Table of density and volume per atom for crystals that contain germanium

For 8 crystals that contain germanium, I calculated the density and volume per atom with PBEsol in CP2K 2026.2, and the results are in the table below. The mean atomic mass in the table is not a calculated result. It follows directly from the formula.

| crystal | structure | density (g/cm³) | volume per atom (Å³) | mean atomic mass (u) |
|---|---|---|---|---|
| Ru5Si3Ge2 | P2/m | 9.351 | 13.0 | 73 |
| CoWGe | P3_112 | 12.926 | 13.5 | 105 |
| VW3Si6Ge2 | Cm | 9.209 | 13.8 | 76 |
| CoNiPd2Si2Ge2 | Pm | 7.850 | 14.1 | 66 |
| Ta3NbGe4 | Pmmm | 10.734 | 17.9 | 116 |
| Ge2SnSe3 | Cm | 5.694 | 24.3 | 83 |
| CdGeAs2 | I-42d | 5.378 | 25.8 | 84 |
| BaSr2CdSiGe4 | Cm | 5.223 | 26.3 | 83 |

Crystals with a larger volume per atom mostly have a lower density, though not in every case. Against this, Ta3NbGe4 has a larger volume per atom than VW3Si6Ge2 (17.9 Å³ against 13.8 Å³), while its density is higher: 10.734 g/cm³ against 9.209 g/cm³.

Mean atomic mass explains it: 116 u for Ta3NbGe4 against 76 u for VW3Si6Ge2. Divided by the volume per atom, that heavier mass still gives Ta3NbGe4 the higher density, even though its atoms have more room. Of all the crystals here, CoWGe has the highest density (12.926 g/cm³) and BaSr2CdSiGe4 the lowest (5.223 g/cm³).